Calculated values of formation energy and volume per atom for crystals of space group C2/m

Here we gather the calculated formation energy and volume per atom of 10 crystals of space group C2/m. Every value was obtained with r2SCAN using GPAW.

| crystal | formation energy (eV/atom) | volume per atom (Å³) |
|---|---|---|
| Sn2Pb3S5 | -0.57 | 25.754 |
| HfTiSn2S8 | -1.04 | 22.730 |
| CuAu2Sn3 | -0.10 | 21.540 |
| HfTiMo2S8 | -1.12 | 19.530 |
| InAu2 | -0.15 | 19.476 |
| AlGaS3 | -1.01 | 19.063 |
| HfTaSi4 | -0.39 | 15.602 |
| TiNbRe2 | -0.29 | 15.601 |
| Al4CoCu | -0.19 | 13.357 |
| In3WMo2O12 | -1.98 | 12.028 |

CuAu2Sn3 stands out with a formation energy of -0.10 eV/atom, the highest in the table, while the formation energy of In3WMo2O12, at -1.98 eV/atom, is the lowest. In this table, the formation energy and the volume per atom show no clear relation to each other.